**Computed Young's modulus, elastic constant C13, bulk modulus and elastic constant C11 for a set of crystals that contain indium**

The table below lists the Young's modulus, elastic constant C13, bulk modulus and elastic constant C11 of 7 crystals that contain indium. All values were calculated with optPBE-vdW in VASP.

```
crystal           Young's modulus (GPa)  C13 (GPa)  bulk modulus (GPa)  C11 (GPa)
InAg2Au (P4/mmm)                     49       70.0                82.3         98
InCu2Au (P4/mmm)                     74       97.7               104.8        142
InAgO2 (R-3m)                        82       72.1               108.4        158
MnIn2 (P4/mmm)                       89       29.3                57.7        124
InCuO2 (R-3m)                        97       90.0               118.7        163
InAuPd2 (P4/mmm)                    131      111.1               131.2        181
InNi2Au (P4/mmm)                    142      116.0               136.6        201
```

As a rule, crystals with a higher elastic constant C11 are seen to have a higher bulk modulus as well, although there are exceptions. The trend does not hold everywhere. Compared with InAg2Au, MnIn2 has a higher elastic constant C11 (124 GPa against 98 GPa), but its bulk modulus is lower (57.7 GPa against 82.3 GPa). The bulk modulus ranges from 57.7 GPa for MnIn2 to 136.6 GPa for InNi2Au.